### Calculated bulk modulus and elastic constant C44 for crystals of space group P3m1 that contain carbon

The table lists bulk modulus and elastic constant C44 for 10 crystals of space group P3m1 that contain carbon, calculated with PET-OMAD-S in UPET.

| crystal | bulk modulus (GPa) | C44 (GPa) |
|---|---|---|
| Ge7C | 75.37 | 39.6 |
| Zr3Ta2MoC6 | 260.40 | 196.2 |
| Ti3Al2W3C4 | 202.51 | 146.5 |
| Ti8V2C3N3 | 189.60 | 39.0 |
| HfMoPC | 211.75 | 139.8 |
| SiSnC2 | 163.05 | 88.8 |
| ZrNb3Al2C2 | 148.64 | 117.2 |
| GePb5C4 | 72.50 | 19.1 |
| Nb3VSiC3 | 227.00 | 176.5 |
| Si2Ge3C | 90.79 | 47.6 |

The bulk modulus ranges from 72.50 GPa for GePb5C4 to 260.40 GPa for Zr3Ta2MoC6. Crystals with a higher elastic constant C44 mostly have a higher bulk modulus. Compared with Ti8V2C3N3, ZrNb3Al2C2 has the higher elastic constant C44 (117.2 GPa against 39.0 GPa), yet its bulk modulus of 148.64 GPa is lower than the 189.60 GPa of Ti8V2C3N3. The 3 crystals that contain germanium have a mean bulk modulus of 79.55 GPa, the others one of 200.42 GPa. Although Ge7C and Ti8V2C3N3 have almost equal elastic constant C44 (39.6 GPa, 39.0 GPa), the bulk modulus is 75.37 GPa for Ge7C and 189.60 GPa for Ti8V2C3N3.